**Calculated mean nearest-neighbour distance and formation energy of crystals of space group Pm**

Using MACE 0.3.16 with MACE-MPA-0, we calculated the mean nearest-neighbour distance and formation energy of 9 crystals of space group Pm. The table summarizes the values.

| crystal | mean nearest-neighbour distance (Å) | formation energy (eV/atom) |
|---|---|---|
| Ba2Sc4ZrTiO12 | 2.107 | −3.299 |
| ZrTiNb2O8 | 2.044 | −2.905 |
| ScAl2GaN4 | 1.929 | −1.227 |
| CdPbTe2O6 | 2.021 | −1.203 |
| Zr3NiSi4 | 2.492 | −0.661 |
| CoNiPd2Si4 | 2.335 | −0.512 |
| PtIrSi | 2.402 | −0.486 |
| AlIn3As3P | 2.537 | −0.302 |
| GaIn3SbAs2P | 2.572 | −0.217 |

The formation energy and the mean nearest-neighbour distance mostly move in the same direction. A crystal with a higher formation energy usually also has a larger mean nearest-neighbour distance. Compare ScAl2GaN4 and Ba2Sc4ZrTiO12: the formation energy is higher for ScAl2GaN4 (−1.227 eV/atom as opposed to −3.299 eV/atom), yet the mean nearest-neighbour distance of ScAl2GaN4 is smaller, at 1.929 Å against 2.107 Å.